### Crystals that contain gallium: band gap and formation energy

15 crystals that contain gallium listed. Their band gap and formation energy were calculated with PBEsol, run in Quantum ESPRESSO 7.5. The mean atomic mass column comes from the formula, not from the calculations.

\begin{tabular}{lrrrr}
\hline
crystal & structure & band gap (eV) & formation energy (eV/atom) & mean atomic mass (u) \\
\hline
Ga6AsP5 & P-4m2 & 1.35 & -0.39 & 54 \\
Mg6ScAl2GaO12 & Pm & 3.19 & -2.67 & 23 \\
GaIn2Sb2P & Imm2 & 0.00 & -0.09 & 96 \\
Ga3SbPN & P3m1 & 0.00 & -0.02 & 63 \\
Ca4GaSb & R-3m & 0.00 & -0.59 & 59 \\
Ga6As4PN & Pmm2 & 0.00 & -0.27 & 64 \\
YGa3N4 & Pmmm & 0.00 & -0.49 & 44 \\
Ga3CuAsPTe2 & I2\_12\_12\_1 & 0.16 & -0.26 & 79 \\
AlGa3P4 & P-43m & 1.47 & -0.45 & 45 \\
MgGa2In2CdO8 & Cm & 1.34 & -1.82 & 45 \\
GaIn5Sb3As2P & Pm & 0.00 & -0.11 & 99 \\
GaInSbP3 & P3m1 & 0.00 & 0.05 & 67 \\
GaB3Sb2N2 & P3m1 & 0.00 & 0.42 & 47 \\
GaIn2As3 & Imm2 & 0.00 & -0.23 & 87 \\
Al4Ga3InN8 & Pm & 2.15 & -0.95 & 34 \\
\hline
\end{tabular}

GaB3Sb2N2 has the highest formation energy in the table, 0.42 eV/atom. Mg6ScAl2GaO12 has the lowest, -2.67 eV/atom. Crystals with a higher mean atomic mass mostly have a higher formation energy too. Not without exceptions.

One case that does not fit: Ga3CuAsPTe2 against GaB3Sb2N2. The mean atomic mass of Ga3CuAsPTe2 is higher (79 u against 47 u). Its formation energy is lower (-0.26 eV/atom against 0.42 eV/atom). 3 crystals contain aluminium. Their mean formation energy is -1.36 eV/atom. The others average -0.32 eV/atom.